**Computed transverse speed of sound, shear modulus, Grüneisen parameter and minimum optical phonon frequency of crystals that contain hafnium**

I ran PET-OMAD-S calculations in UPET 0.3.1 for 10 crystals that contain hafnium, and the table gives the transverse speed of sound, shear modulus, Grüneisen parameter and minimum optical phonon frequency that came out of them.

| crystal | structure | transverse speed of sound (km/s) | shear modulus (GPa) | Grüneisen parameter at 300 K | min. optical phonon at Γ (cm⁻¹) |
|---|---|---|---|---|---|
| HfNiSn | half-Heusler | 2.6 | 70.10 | 1.5 | 170.83 |
| HfRh3 | Cu3Au type | 2.8 | 108.72 | 2.1 | 134.58 |
| HfRuSi | Pnma | 2.8 | 88.06 | 1.9 | 88.33 |
| Ba2HfO4 | I4/mmm | 2.8 | 59.83 | 1.5 | 90.00 |
| HfTaC2 | P-3m1 | 3.4 | 148.80 | 1.6 | 85.68 |
| HfTaC2 | R-3m | 3.5 | 170.57 | 1.7 | 124.72 |
| ZrHf3N4 | Pm-3m | 3.5 | 154.39 | 1.6 | 142.44 |
| Hf2TiN3 | P-3m1 | 3.6 | 149.33 | 1.9 | 109.32 |
| HfMoC2 | P-3m1 | 3.8 | 151.46 | 2.4 | 115.08 |
| HfTiN2 | P4/mmm | 4.0 | 158.67 | 1.5 | 206.64 |

A higher shear modulus usually goes with a higher transverse speed of sound here. HfTaC2 (R-3m) and HfMoC2 go against this: with 170.57 GPa against 151.46 GPa, HfTaC2 (R-3m) has the higher shear modulus, while its transverse speed of sound (3.5 km/s) is lower than that of HfMoC2 (3.8 km/s).

Of the crystals in the table, 3 contain nitrogen. Their mean transverse speed of sound is 3.7 km/s, while the others average 3.1 km/s. Of all the crystals here, HfTiN2 has the highest transverse speed of sound (4.0 km/s), while HfNiSn has the lowest (2.6 km/s).